Table of mean nearest-neighbour distance and density for crystals that contain nitrogen

PET-MAD-S 1.6 calculations in UPET give the mean nearest-neighbour distance and density shown below for 15 crystals that contain nitrogen.

| crystal | structure | mean nearest-neighbour distance (Å) | density (g/cm³) |
|---|---|---|---|
| Hf2TiNbN4 | P2/m | 2.20 | 10.51 |
| YAlGaN3 | P2_1 | 1.96 | 4.92 |
| Y3Sc4GaN8 | Pmmm | 2.26 | 5.23 |
| ZrHf5Ga2N2 | Cm | 2.35 | 11.62 |
| B2AsN | Cm | 1.72 | 4.88 |
| HfTa3N4 | C2/m | 2.23 | 14.63 |
| Zr2Ti2CN3 | R-3m | 2.21 | 6.24 |
| Sc2Al3BN6 | Cm | 1.82 | 3.42 |
| Co2NCl | P-4m2 | 1.94 | 5.60 |
| Nb2CN | C2/m | 2.19 | 7.85 |
| Zr2HfN3 | P2/m | 2.27 | 9.30 |
| InAlN2 | P-4m2 | 1.97 | 5.52 |
| Si3Ge3N8 | R-3m | 1.83 | 5.44 |
| BaN2 | C2/c | 1.69 | 5.04 |
| Hf5GeN8 | Pm | 2.00 | 8.39 |

ZrHf5Ga2N2 shows the largest mean nearest-neighbour distance here (2.35 Å), while BaN2 shows the smallest (1.69 Å). Crystals whose density is higher tend to have a larger mean nearest-neighbour distance as well. Compared with Y3Sc4GaN8, Hf5GeN8 has a higher density (8.39 g/cm³, 5.23 g/cm³) and still a smaller mean nearest-neighbour distance (2.00 Å, 2.26 Å).